Point defects in crystals that contain niobium: density of states near the Fermi level, distance to the site's neighbours and change in volume per atom

Below are the density of states near the Fermi level, distance to the site's neighbours and change in volume per atom of 14 point defects in crystals that contain niobium. They were calculated with Quantum ESPRESSO 7.5, using PBEsol.

```
crystal      crystal structure                      defect  DOS within 0.4 eV of the Fermi level (states/eV per atom)  mean distance to neighbours (Å)  change in volume (%)
KBa2Nb3O9                P-3m1                     16.7% W                                                       0.22                             1.99                -0.688
NbN                  NiAs type   P-doped, cell of 36 atoms                                                       0.24                             2.33                 2.876
TaNbS8                    P422                    12.5% Se                                                       0.24                             2.33                 2.461
TaNb3CN3                  Pmm2                     16.7% O                                                       0.25                             2.24                 0.273
HfTiNbC3                  P3m1                     8.33% N                                                       0.26                             2.26                -0.396
TaNb4N5                   Amm2                      25% Zr                                                       0.29                             2.28                 2.324
Ti3Nb3Al2C4               P3m1                    16.7% Sc                                                       0.32                             2.18                 1.742
TiNbAlC                  P-3m1                      25% Hf                                                       0.35                             2.22                 2.265
Hf2Nb2Mo2C5                 Cm                     16.7% W                                                       0.35                             2.16                -0.005
Nb4CN3                    Cmmm                     16.7% B                                                       0.41                             2.23                 1.452
TaNbCN                      Pm                     12.5% O                                                       0.43                             2.26                -0.330
Ti2NbVN4                  Pmmm                       25% H                                                       0.52                             2.13                -1.826
NbCr2              cubic Laves  Hf-doped, cell of 24 atoms                                                       1.05                             2.90                 0.747
NbCo2              cubic Laves  Pt-doped, cell of 24 atoms                                                       1.49                             2.44                 2.147
```

The highest density of states near the Fermi level was found for Pt-doped NbCo2, at 1.49 states/eV per atom. The lowest density of states near the Fermi level belonged to KBa2Nb3O9 with 16.7% W, at 0.22 states/eV per atom. Comparing density of states near the Fermi level with change in volume per atom for these crystals gave no clear tendency in either direction.